Results for crystals of space group P31m: lattice parameter a, density and band gap

Using VASP with LAK, I calculated the lattice parameter a, density and band gap of 14 crystals of space group P31m, and these are the values. Unlike the other columns, the mean atomic mass follows directly from the formula.

```
crystal       mean atomic mass (u)  a (Å)  density (g/cm³)  band gap (eV)
ScAl2B3N6                     17.9  5.154            3.309           4.20
Al2GaB3N6                     20.0  4.993            3.919           4.93
Li3Al2GaO6                    20.0  5.350            3.240           2.11
AlGa2B3N6                     23.6  5.019            4.518           4.68
Al6P5N                        27.6  6.483            2.463           2.28
ScAl2Ga3N6                    32.7  5.627            4.617           3.48
Al3Ga2InN6                    34.9  5.585            4.928           2.89
Al2Ga3InN6                    38.5  5.617            5.365           2.79
Y3Al2InN6                     43.3  6.182            4.695           1.77
Al3Ga2InP6                    43.4  6.821            3.316           2.24
ScAl2In3N6                    44.0  5.922            5.250           1.94
Ga3B2SbAs3N3                  51.6  6.165            5.519           0.00
Mg3Cd3SeS5                    54.1  7.188            3.563           2.54
Li2Al3AgTe6                   80.7  7.147            4.808           0.87
```

The mean atomic mass and the lattice parameter a tend to go together: a higher mean atomic mass mostly comes with a larger lattice parameter a. An exception to this tendency: Al2Ga3InN6 has a mean atomic mass of 38.5 u, above the 27.6 u of Al6P5N, but its lattice parameter a (5.617 Å) is smaller than that of Al6P5N (6.483 Å). ScAl2In3N6 and Y3Al2InN6 are a further exception: ScAl2In3N6 has the higher mean atomic mass (44.0 u against 43.3 u), yet its lattice parameter a is smaller than that of Y3Al2InN6 (5.922 Å against 6.182 Å). At the top of the range in lattice parameter a is Mg3Cd3SeS5 with 7.188 Å, at the bottom Al2GaB3N6 with 4.993 Å. The 10 crystals that contain nitrogen have a mean lattice parameter a of 5.675 Å, the others one of 6.627 Å.